## Density of states near the Fermi level, surface energy and mean nearest-neighbour distance for a set of films with (001) faces

For 14 films with (001) faces, the density of states near the Fermi level, surface energy and mean nearest-neighbour distance below were calculated with PBE in GPAW.

```
crystal,crystal structure,film,DOS within 0.2 eV of the Fermi level (states/eV per atom),surface energy (J/m²),mean nearest-neighbour distance (Å)
In(001),bcc,11.5 Å,0.5,0.39,3.2580
Te(001),Pm-3m,12.8 Å,0.6,0.14,3.1068
ScAu2(001),I4/mmm,8.8 Å,0.9,1.38,2.9060
NbWMo(001),Cmcm,9.1 Å,0.8,2.76,2.7082
VPt2(001),Immm,16.8 Å,1.1,2.20,2.7022
W(001),bcc,4.8 Å,2.0,4.20,2.6931
Mo(001),bcc,7.9 Å,1.4,3.34,2.6585
WSiGe(001),C2/m,12.2 Å,0.4,1.27,2.6131
PdGe(001),Pnma,9.5 Å,0.5,1.18,2.5189
TiSi(001),Pnma,5.0 Å,1.3,2.36,2.4755
Ni(001),fcc,5.3 Å,1.6,2.26,2.4518
V2Cl(001),C222,17.2 Å,1.5,3.84,2.3964
NiGe(001),Pnma,8.8 Å,0.5,1.38,2.3632
CoB(001),Pnma,3.9 Å,1.3,3.01,1.8645
```

At 4.20 J/m², the surface energy of W(001) is the highest. At 0.14 J/m², that of Te(001) is the lowest. Where the surface energy is higher, the density of states near the Fermi level tends to be higher as well.

Compare WSiGe(001) and Te(001): WSiGe(001) has the higher surface energy (1.27 J/m², 0.14 J/m²), but the lower density of states near the Fermi level (0.4 states/eV per atom, 0.6 states/eV per atom). The 3 crystals that contain germanium have a mean surface energy of 1.28 J/m², the others one of 2.35 J/m².